The table lists density of states near the Fermi level and work function for 10 sheets that contain tellurium. We compute all values with LDA in PySCF 2.15.1. Before these calculations, another method, PBE+D3(BJ), relaxes the crystal structures.

| crystal | form | DOS within 0.2 eV of the Fermi level (states/eV per atom) | work function (eV) |
|---|---|---|---|
| In2Te3 | turned 180°, Te over Te | 0.5 | 5.51 |
| ZrTeSe | turned 180°, Se over Te | 0.2 | 5.20 |
| ZrTe2 | single layer | 0.3 | 5.11 |
| HfTe2 | single layer | 0.3 | 4.96 |
| MoTeSe | single layer | 0.3 | 4.89 |
| As2TeC2 | 2 layers | 0.2 | 4.72 |
| MoTe2 | 3 layers | 0.3 | 4.69 |
| TaVTe4 | single layer | 0.5 | 4.66 |
| WMoTe4 | 3 layers | 0.2 | 4.60 |
| B2TeS2 | parallel, S over S | 0.3 | 3.80 |

For this set, knowing the density of states near the Fermi level tells us little about the work function. Among these crystals, In2Te3 shows the largest work function (5.51 eV), while B2TeS2 shows the smallest (3.80 eV).